This table collects calculated maximum atomic spin moment, density of states near the Fermi level and degree of spin polarisation near the Fermi level for 13 crystals that contain cobalt. The calculations were carried out in FLEUR with LDA (VWN). All structures had first been relaxed with PBE, and these relaxed structures were then used for the calculations. It should be said that the mean atomic mass is taken from the formula and is not an output of the calculations.

| crystal | structure | max. spin moment of an atom (μB) | DOS within 0.2 eV of the Fermi level (states/eV per atom) | mean atomic mass (u) | degree of spin polarisation (%) |
|---|---|---|---|---|---|
| TiCoRuW | P4mm | 0.4 | 0.875 | 98 | 4 |
| In3Co2Ni | P-3m1 | 0.7 | 0.684 | 87 | 19 |
| Co2Ru3 | P-3m1 | 0.7 | 1.549 | 84 | 25 |
| CoMo3 | P4/mmm | 1.2 | 1.278 | 87 | 17 |
| Co2NiCu4Pt | P4mm | 1.7 | 0.777 | 78 | 54 |
| CoPd3 | Cu3Au type | 2.1 | 1.723 | 95 | 64 |
| Fe2CoNi | R3m | 2.5 | 1.346 | 57 | 48 |
| Mn2FeCo | F-43m | 2.5 | 1.313 | 56 | 53 |
| Fe4Co3Ni | Cmmm | 2.7 | 1.101 | 57 | 72 |
| Fe4Co3Ni | I4/mmm | 2.7 | 1.157 | 57 | 73 |
| MnCo2Ge | Heusler | 3.0 | 0.344 | 61 | 89 |
| MnFe2CoNi2 | P2/m | 3.0 | 0.868 | 57 | 44 |
| MnCo2Pd | P4mm | 3.4 | 0.823 | 70 | 42 |

Crystals whose mean atomic mass is higher mostly turn out to have a smaller maximum atomic spin moment. MnCo2Pd goes against this. Its mean atomic mass is higher than that of Mn2FeCo (70 u against 56 u), yet its maximum atomic spin moment is larger (3.4 μB against 2.5 μB). Taking the 4 crystals that contain manganese on their own gives a mean maximum atomic spin moment of 3.0 μB, while the rest of the table averages 1.6 μB.